For 12 crystals that contain oxygen, the effective hole masses were calculated in VASP 6.6.1 with revTPSS. The results are tabulated here. Structures: relaxed with LDA before these calculations. Mean atomic mass: from the formula, not computed.

| crystal | structure | hole mass (mₑ) | mean atomic mass (u) |
|---|---|---|---|
| CaPt3PbO8 | R3m | 1.38 | 73.9 |
| HfTiPb2O6 | P4/mmm | 0.40 | 73.7 |
| Lu2GaBiO6 | P-6m2 | 0.91 | 72.5 |
| TiSnPb2O6 | P4/mmm | 0.45 | 67.7 |
| ZrTiPb2O6 | P4/mmm | 0.41 | 64.9 |
| BaZr2PbO6 | Pm | 0.66 | 62.3 |
| TaSbO5 | Pm | 1.97 | 54.7 |
| Lu2AlGaO6 | P-6m2 | 1.14 | 54.3 |
| ZrTiSn2O6 | P4mm | 0.43 | 47.3 |
| ZrTiGe2O6 | I4mm | 0.59 | 38.0 |
| ZrTiGe2O6 | P4mm | 0.61 | 38.0 |
| Si3SnO8 | P3m1 | 2.10 | 27.6 |

Of all entries, Si3SnO8 shows the largest effective hole mass (2.10 mₑ) and HfTiPb2O6 the smallest effective hole mass (0.40 mₑ). No trend links the effective hole mass to the mean atomic mass among the listed crystals. Mean effective hole mass: 0.48 mₑ for the 6 crystals that contain titanium, 1.36 mₑ for the rest.